Calculated lattice parameter b and lattice parameter a for crystals of space group Pmmm that contain oxygen

Here are 8 crystals of space group Pmmm that contain oxygen, and for each one we've got the lattice parameter b and lattice parameter a, computed with PET-OMat-S+D3(BJ) using UPET 0.3.1.

\begin{tabular}{lrr}
\hline
crystal & b (Å) & a (Å) \\
\hline
GeSn3O8 & 6.6530 & 3.156 \\
ZrTi3O8 & 6.6114 & 3.043 \\
ZrGe3O8 & 6.4685 & 2.989 \\
SiGeSn2O8 & 6.4469 & 3.019 \\
ZrSi3O8 & 6.2475 & 2.817 \\
BaSrZrHfO6 & 5.8896 & 4.162 \\
BaSrTiSnO6 & 5.7033 & 4.055 \\
Mg3ZnO4 & 4.2321 & 2.998 \\
\hline
\end{tabular}

The range of lattice parameter a runs from 2.817 Å for ZrSi3O8 up to 4.162 Å for BaSrZrHfO6. There's no obvious trend connecting lattice parameter b with lattice parameter a in these data.